# Calculated formation energy and volume per atom for crystals of four elements

For 12 crystals of four elements, SevenNet-l3i5+D3(BJ) calculations in SevenNet yield the formation energy and volume per atom shown in the table. We take the mean atomic mass from the formula. It is not a calculation result.

| crystal | structure | mean atomic mass (u) | formation energy (eV/atom) | volume per atom (Å³) |
|---|---|---|---|---|
| Si2Sb2Te3S3 | P1 | 77.87 | -0.2893 | 26.916 |
| Ga4SbAs4P | Cm | 73.13 | -0.1736 | 23.668 |
| TiSnPb2O6 | P4mm | 67.70 | -1.9220 | 13.396 |
| La2In2N3F3 | Pm | 60.65 | -1.7757 | 16.077 |
| SrSnBi2O6 | R32 | 72.03 | -1.5630 | 16.561 |
| CdCu2GeSe4 | I-42m | 78.50 | -0.2904 | 22.886 |
| Mg2CdHg2S5 | I-4m2 | 72.25 | -0.8104 | 24.334 |
| Al4Ga3InN8 | Cm | 34.00 | -0.9608 | 11.413 |
| InBPN | R3m | 42.65 | -0.2509 | 13.959 |
| W3MoSe2S6 | Cm | 83.15 | -0.8831 | 17.807 |
| AlCuNCl | P3m1 | 35.00 | -0.8122 | 13.665 |
| Hg3Bi2S2Cl8 | C2/m | 91.16 | -0.8464 | 26.723 |

Si2Sb2Te3S3 tops the table in volume per atom with 26.916 Å³. Al4Ga3InN8 sits at the bottom with 11.413 Å³. Crystals with a higher mean atomic mass mostly have a larger volume per atom as well.

Compare W3MoSe2S6 and Mg2CdHg2S5. The mean atomic mass of W3MoSe2S6 is higher, 83.15 u against 72.25 u, yet its volume per atom of 17.807 Å³ is smaller than the 24.334 Å³ of Mg2CdHg2S5. Averaged over the 4 crystals that contain nitrogen, the volume per atom is 13.779 Å³. The other crystals average 21.536 Å³. With a mean atomic mass of 73.13 u for Ga4SbAs4P and 72.03 u for SrSnBi2O6, the two match closely, yet their volumes per atom differ clearly: 23.668 Å³ against 16.561 Å³.

These calculations do not establish that every crystal here can be made. Some exist only on paper.